## Point defects in crystals that contain tellurium compared by maximum atomic spin moment and gap between filled and empty levels

Using VASP with HSE06, we computed the maximum atomic spin moment and gap between filled and empty levels of 12 point defects in crystals that contain tellurium. The table summarizes the results. The structures had been relaxed beforehand with PBE.

\begin{tabular}{lrrrr}
\hline
crystal & crystal structure & defect & max. spin moment of an atom (μB) & gap between filled and empty levels (eV) \\
\hline
ZnHgTeSe & R3m & Ga-doped, cell of 28 atoms & 0.090 & 0.08 \\
Ga2CdTe4 & I-4 & Cu-doped, cell of 35 atoms & 0.156 & 0.05 \\
Cd3Te2Se & Imm2 & As-doped, cell of 30 atoms & 0.164 & 0.08 \\
GaTe & – & Ga vacancy, sheet, cell of 35 atoms & 0.171 & 0.08 \\
BiTeI & – & 14.3\% Si, sheet & 0.208 & 0.92 \\
HgZnTe2 & P-4m2 & 5\% Bi & 0.221 & 0.11 \\
BaAl4PbTe8 & P422 & Al vacancy (site 2 of 2), cell of 27 atoms & 0.237 & 0.32 \\
MgTe & wurtzite & Mg vacancy, cell of 35 atoms & 0.298 & 0.11 \\
Li3SbTe4 & P-43m & P-doped, cell of 32 atoms & 0.320 & 1.00 \\
CsKTeCl6 & F-43m & Cl vacancy, cell of 35 atoms & 0.406 & 1.69 \\
MoTe2 & – & Mo vacancy, sheet, cell of 35 atoms & 0.463 & 0.50 \\
CsCaYTe3 & Cmcm & Bi-doped, cell of 36 atoms & 0.512 & 0.87 \\
\hline
\end{tabular}

Broadly, a larger maximum atomic spin moment goes with a larger gap between filled and empty levels in this set. Compare the Mg vacancy in MgTe and BiTeI with 14.3% Si: the Mg vacancy in MgTe has the larger maximum atomic spin moment, 0.298 μB against 0.208 μB, yet its gap between filled and empty levels of 0.11 eV is smaller than the 0.92 eV found for BiTeI with 14.3% Si. In this set, the maximum atomic spin moment is largest for Bi-doped CsCaYTe3 (0.512 μB) and smallest for Ga-doped ZnHgTeSe (0.090 μB).